## Calculated values for films with (110) faces that contain silver: work function and surface energy

Collected below are the work function and surface energy of 11 films with (110) faces that contain silver, obtained from PBEsol calculations carried out with Quantum ESPRESSO.

```
crystal        crystal structure    film  work function (eV)  surface energy (J/m²)
NaAgO(110)          half-Heusler   7.9 Å               3.292                  0.179
LiAg(110)              CsCl type  17.6 Å               3.507                  0.753
TiAg(110)                 P4/nmm   6.1 Å               4.138                  1.838
ZrAg(110)                 P4/nmm   7.3 Å               4.145                  1.677
TiCu2AgW(110)               I4mm   3.8 Å               4.242                  1.906
Ag(110)                      fcc   8.6 Å               4.316                  1.208
NiCuAgSn(110)              F-43m   4.4 Å               4.341                  1.063
Al2CuAg(110)                P4mm   4.0 Å               4.411                  1.224
Al2CoAg(110)              P4/mmm   8.1 Å               4.798                  1.603
NiAg3(110)                P4/mmm   4.0 Å               4.818                  1.352
AgSe(110)            zinc blende  12.4 Å               5.862                  0.329
```

- The work function ranges from 3.292 eV for NaAgO(110) to 5.862 eV for AgSe(110).
- Ordering the crystals by work function does not bring any clear order into their values of surface energy.
- The crystals TiCu2AgW(110) and Ag(110) have nearly the same work function (4.242 eV and 4.316 eV), yet they differ clearly in surface energy, with 1.906 J/m² and 1.208 J/m².